This memo covers 9 crystals of space group P4/mmm that contain bromine. For each one the table gives volume per atom, formation energy and band gap, as calculated with PBE in GPAW 26.7.0.

\begin{tabular}{lrrr}
\hline
crystal & volume per atom (Å³) & formation energy (eV/atom) & band gap (eV) \\
\hline
Cs2BrCl & 39.73 & -1.91 & 4.43 \\
Cs2IBr & 46.61 & -1.74 & 3.66 \\
SrMgBr4 & 30.62 & -1.70 & 1.95 \\
Cs2GePbBr6 & 39.62 & -1.29 & 1.04 \\
K2FeCuBr6 & 28.94 & -0.99 & 0.00 \\
KAgBr2 & 27.45 & -0.95 & 0.77 \\
In2BrCl & 30.05 & -0.75 & 1.08 \\
MgCuPBr & 18.94 & -0.26 & 0.00 \\
Rb2Sn2H5Br & 22.73 & -0.13 & 0.00 \\
\hline
\end{tabular}

In most cases a larger band gap goes along with a larger volume per atom. The trend breaks for Cs2BrCl and Cs2IBr. With 4.43 eV against 3.66 eV, the band gap of Cs2BrCl is larger, while its volume per atom of 39.73 Å³ is smaller than the 46.61 Å³ of Cs2IBr. Averaged over the 3 crystals that contain caesium, the band gap is 3.04 eV. The others average 0.63 eV.